This table gives the minimum direct gaps of 7 crystals that contain chlorine as calculated with HSE06@PBE in GPAW 26.7.0. The geometries come from a prior relaxation with r2SCAN, a method other than the one used for the properties. The column of mean atomic mass comes from the formula, not from the calculations.

| crystal | structure | mean atomic mass (u) | minimum direct gap (eV) |
|---|---|---|---|
| CsPbICl2 | P4/mmm | 107.6 | 2.143 |
| Cs2GeCl6 | Fm-3m | 61.2 | 3.509 |
| CsSnBrCl2 | P4/mmm | 80.5 | 1.058 |
| CsRbPdBr5Cl | Imm2 | 84.4 | 1.621 |
| CsZnCl3 | cubic perovskite | 60.9 | 2.928 |
| Cs2NaYCl6 | Fm-3m | 59.0 | 6.694 |
| K2ICl | P4/mmm | 60.1 | 5.243 |

In most pairs of crystals, the one with the larger minimum direct gap has the lower mean atomic mass. The minimum direct gap of CsPbICl2 is larger than that of CsSnBrCl2, 2.143 eV compared with 1.058 eV, and still its mean atomic mass is higher: 107.6 u for CsPbICl2, 80.5 u for CsSnBrCl2. In the minimum direct gap column, the top value is found for Cs2NaYCl6 and the bottom value for CsSnBrCl2, 6.694 eV and 1.058 eV respectively.

These results say nothing about whether every crystal listed can be made. Some are known only from calculations.